Volume per atom, transverse speed of sound, bulk modulus and shear modulus for a set of crystals that contain nitrogen

The following table gives volume per atom, transverse speed of sound, bulk modulus and shear modulus for each of 12 crystals that contain nitrogen, as calculated at the r2SCAN level in the unnamed plane-wave code.

| crystal | volume per atom (Å³) | transverse speed of sound (km/s) | bulk modulus (GPa) | shear modulus (GPa) |
|---|---|---|---|---|
| Mn2FeC6N6 (P-31m) | 13.31 | 3.43 | 72 | 31 |
| Cu3N (ReO3 type) | 13.58 | 2.56 | 129 | 41 |
| Ta2SeSN2 (P4mm) | 13.37 | 2.50 | 206 | 65 |
| Ga2InN3 (P6_3mc) | 12.73 | 3.63 | 171 | 85 |
| Zr2RuN (P6_3/mmc) | 15.16 | 3.28 | 198 | 88 |
| Sc3Ga2InN6 (Cm) | 10.94 | 4.39 | 210 | 115 |
| ZrMo3N4 (P-6m2) | 10.51 | 4.11 | 323 | 145 |
| TiVCN (P3m1) | 9.24 | 5.18 | 296 | 151 |
| ZrHfTi2N4 (P4mm) | 10.82 | 4.55 | 264 | 167 |
| ZrNb2MoN4 (P-6m2) | 10.79 | 4.52 | 315 | 168 |
| NbMoN2 (Imm2) | 10.45 | 4.96 | 349 | 212 |
| TaN (I4_1md) | 10.77 | 4.24 | 359 | 270 |

Of all entries, TiVCN shows the smallest volume per atom, 9.24 Å³, and Zr2RuN the largest, 15.16 Å³. When the crystals are compared pairwise, the one with the higher transverse speed of sound mostly has the smaller volume per atom. An exception is found in ZrHfTi2N4 and ZrMo3N4. The transverse speed of sound is 4.55 km/s for ZrHfTi2N4 and 4.11 km/s for ZrMo3N4, so ZrHfTi2N4 has the higher transverse speed of sound, while its volume per atom, 10.82 Å³, is larger than that of ZrMo3N4, 10.51 Å³. If the table is split into the 3 crystals that contain molybdenum and the remainder, the mean volume per atom is 10.58 Å³ in the first group and 12.21 Å³ in the second.